### Band gap and mean nearest-neighbour distance across crystals of space group Cm

Here we have 6 crystals of space group Cm, and the table gives their band gap and mean nearest-neighbour distance as we calculate them with LDA in CP2K 2026.2. Unlike the other columns, the mean atomic mass follows from the formula rather than from the calculations. Keep in mind that LDA usually underestimates band gaps compared with measurements. We cannot tell from calculations of this kind whether each crystal here can actually be made, and some are known only on paper.

<table>
<tr><th>crystal</th><th>mean atomic mass (u)</th><th>band gap (eV)</th><th>mean nearest-neighbour distance (Å)</th></tr>
<tr><td>ScInTe3</td><td>109</td><td>0.000</td><td>2.8409</td></tr>
<tr><td>Cd3Hg2Te4S</td><td>128</td><td>0.000</td><td>2.6811</td></tr>
<tr><td>Ge2BiSbTeSe4</td><td>102</td><td>0.000</td><td>2.6576</td></tr>
<tr><td>AlGa2In2AsP4</td><td>59</td><td>1.016</td><td>2.3922</td></tr>
<tr><td>AlGa2InS6</td><td>47</td><td>1.442</td><td>2.3065</td></tr>
<tr><td>Si3C5</td><td>18</td><td>0.222</td><td>1.5747</td></tr>
</table>

Averaging the band gap over the 3 crystals that contain tellurium gives 0.000 eV. Over the remaining crystals it gives 0.893 eV. Band gap and mean atomic mass tend to pull in opposite directions here: a larger band gap usually comes with a lower mean atomic mass. One exception shows up with AlGa2In2AsP4 and Si3C5: AlGa2In2AsP4 has the larger band gap (1.016 eV against 0.222 eV), and still its mean atomic mass is higher, 59 u against 18 u.